Young's modulus and elastic constant C11 in crystals of space group Pm-3m that contain nitrogen, calculated values

For 13 crystals of space group Pm-3m that contain nitrogen, the table gives the Young's modulus and elastic constant C11 as calculated with SevenNet-l3i5 using SevenNet 0.13.0.

| crystal | Young's modulus (GPa) | C11 (GPa) |
|---|---|---|
| Ca3BiN | 88 | 101.19 |
| Y4PN3 | 191 | 218.53 |
| LaHo3N4 | 226 | 254.53 |
| Y3AlN4 | 254 | 286.26 |
| Y3TiN4 | 275 | 342.20 |
| Sc3AlN4 | 332 | 354.08 |
| Mn4N | 226 | 401.99 |
| Zr3NbN4 | 297 | 482.75 |
| Ti3NbN4 | 323 | 533.02 |
| Nb4CN3 | 239 | 544.31 |
| V4CN3 | 189 | 560.04 |
| Ta4CN3 | 220 | 595.32 |
| Fe4N | 159 | 649.88 |

Across these crystals, the Young's modulus gives no clear guide to the elastic constant C11. With one element replaced by the next in its group, the Young's modulus goes up at some steps and down at others: V4CN3 189 GPa, Nb4CN3 239 GPa, Ta4CN3 220 GPa.